## A table of band gap and volume per atom for crystals that contain tellurium

The table below lists the band gap and volume per atom of 8 crystals that contain tellurium, all calculated with r2SCAN in the unnamed code.

```
crystal,band gap (eV),volume per atom (Å³)
KTe2Se6 (R-3m),0.000,34.792
InTe (I4/mcm),0.194,33.316
HgTe4S (Pmmn),0.000,33.045
GeSnSb2Te5 (Cm),0.000,32.969
Pb5Te3Se2 (R-3m),0.845,32.615
YGeSbTe4 (I-4m2),0.000,32.477
InSbTeSe (Ima2),0.000,31.801
Cs2TeSeO8 (I-4m2),0.000,21.131
```

Of all the crystals in the table, KTe2Se6 has the largest volume per atom, 34.792 Å³, and Cs2TeSeO8 the smallest, 21.131 Å³. No clear connection between the volume per atom and the band gap can be read from these values. A similar volume per atom does not guarantee a similar band gap. For Pb5Te3Se2 and YGeSbTe4 the volume per atom is 32.615 Å³ and 32.477 Å³, but the band gap is 0.845 eV and 0.000 eV.